For 9 crystals that contain tellurium, the volume per atom and density were calculated with rev-vdW-DF2 using Quantum ESPRESSO, and the results are collected below. The mean atomic mass in the table is not a calculated result. It follows directly from the formula.

```
crystal      structure  mean atomic mass (u)  volume per atom (Å³)  density (g/cm³)
MoTeO6          Pmn2_1                 39.94                 12.26            5.409
Mo4Te3Se3S2         Pm                 88.97                 21.96            6.729
MoSnTe2S2        P-6m2                 89.00                 23.77            6.216
Sc4GeTe7         P-3m1                 95.47                 29.20            5.429
SbAs3Te4Se2         Pm                101.49                 27.76            6.070
In2TeSe          P-3m1                109.05                 33.09            5.472
In2GeTe4          R-3m                116.10                 30.07            6.411
GeSnSb2Te5         R3m                119.21                 31.93            6.200
Bi2TeSeS          C2/m                131.32                 29.87            7.299
```

A larger volume per atom tends to come with a higher mean atomic mass in this table. It does not hold for In2TeSe and Bi2TeSeS. Here the crystal with the larger volume per atom, In2TeSe (33.09 Å³ against 29.87 Å³), is also the one whose mean atomic mass is lower (109.05 u against 131.32 u).